For 13 crystals that contain germanium, the mean nearest-neighbour distance and maximum atomic spin moment were calculated with LDA, using VASP 6.6.1, and are collected in the following table.

\begin{tabular}{lrrr}
\hline
crystal & structure & mean nearest-neighbour distance (Å) & max. spin moment of an atom (μB) \\
\hline
TmAgGe & P-62m & 2.75 & 1.377 \\
Fe4SiGeO8 & F-43m & 1.81 & 3.512 \\
ZrVGe2 & P4/mmm & 2.58 & 0.000 \\
CrCo2Ge & Heusler & 2.43 & 2.010 \\
CoGeBi2O6 & R3 & 2.00 & 2.476 \\
FeSiGe & I4/mmm & 2.36 & 0.000 \\
Ga2FeMoGe2 & P-4m2 & 2.49 & 1.457 \\
Co7Si2Ge2 & P3m1 & 2.26 & 0.311 \\
FeGe2 & P4/mmm & 2.45 & 0.094 \\
PrAlGe & I4\_1md & 2.67 & 1.958 \\
NbGa4Fe2WGe4 & I-42m & 2.50 & 1.427 \\
In2CuGeO6 & P-6m2 & 1.93 & 0.591 \\
CoRuSiGe & Pmn2\_1 & 2.34 & 0.309 \\
\hline
\end{tabular}

In this table, the maximum atomic spin moment does not follow the mean nearest-neighbour distance in any clear way. The 3 crystals that contain oxygen have a mean maximum atomic spin moment of 2.193 μB, and the others one of 0.894 μB. Similar values of mean nearest-neighbour distance, 2.43 Å for CrCo2Ge and 2.45 Å for FeGe2, go here with clearly different maximum atomic spin moments: 2.010 μB and 0.094 μB.